We computed minimum direct gap, density and formation energy with PBEsol in VASP 6.6.1 for 9 crystals that contain hafnium, and the table gives the results.

| crystal | minimum direct gap (eV) | density (g/cm³) | formation energy (eV/atom) |
|---|---|---|---|
| HfSn3Se2S6 (C2) | 0.24 | 5.2 | -0.638 |
| HfP2S6 (Fdd2) | 2.32 | 3.0 | -0.697 |
| Zr2HfTiSe8 (P-42m) | 0.24 | 6.4 | -1.023 |
| HfSe2 (Pca2_1) | 1.02 | 8.4 | -1.180 |
| HfTiPb2O6 (R3m) | 2.69 | 9.3 | -2.530 |
| HfSnO4 (I4_1/a) | 3.09 | 8.9 | -2.656 |
| Hf2SiSnO8 (Pm) | 2.74 | 7.8 | -2.869 |
| HfSi3O8 (R3m) | 4.61 | 2.7 | -2.944 |
| SrCaZrHfO6 (F-43m) | 3.45 | 6.0 | -3.353 |

The highest density in the table belongs to HfTiPb2O6 (9.3 g/cm³), the lowest to HfSi3O8 (2.7 g/cm³). The minimum direct gap and the density appear to vary independently across this table.